## A table of Fermi velocity and density of states near the Fermi level for crystals that contain palladium

Using SIESTA with BLYP, we obtained the Fermi velocity and density of states near the Fermi level of 11 crystals that contain palladium, listed below. Before the calculations, the structures were relaxed using PBEsol.

```
crystal   structure  mean Fermi velocity (×10⁵ m/s)  DOS within 0.2 eV of the Fermi level (states/eV per atom)
NiPd           R-3m                            2.94                                                      1.532
CoPd           C2/m                            2.73                                                      1.144
FeCoNiPd       Pmmm                            3.41                                                      0.714
Fe2PdPt        Pmmm                            4.48                                                      0.629
Hf2Pd        I4/mmm                            4.67                                                      0.625
PdPtBiSb       P3m1                            7.33                                                      0.524
NbPd3        I4/mmm                            4.55                                                      0.501
InPd2Ge        C222                            6.05                                                      0.469
AlPd2Ge        C222                            6.00                                                      0.447
Pd2SiGe        C222                            5.66                                                      0.371
InPd      CsCl type                            9.94                                                      0.369
```

In this set, the density of states near the Fermi level spans 0.369 states/eV per atom (InPd) to 1.532 states/eV per atom (NiPd). The Fermi velocity and the density of states near the Fermi level broadly move in opposite directions: where the Fermi velocity is higher, the density of states near the Fermi level is mostly lower. The trend does not hold for PdPtBiSb and Pd2SiGe. Although PdPtBiSb has the higher Fermi velocity (7.33 ×10⁵ m/s versus 5.66 ×10⁵ m/s), its density of states near the Fermi level of 0.524 states/eV per atom is higher than the 0.371 states/eV per atom of Pd2SiGe. For the 3 crystals that contain germanium, the density of states near the Fermi level averages 0.429 states/eV per atom. The other crystals average 0.755 states/eV per atom.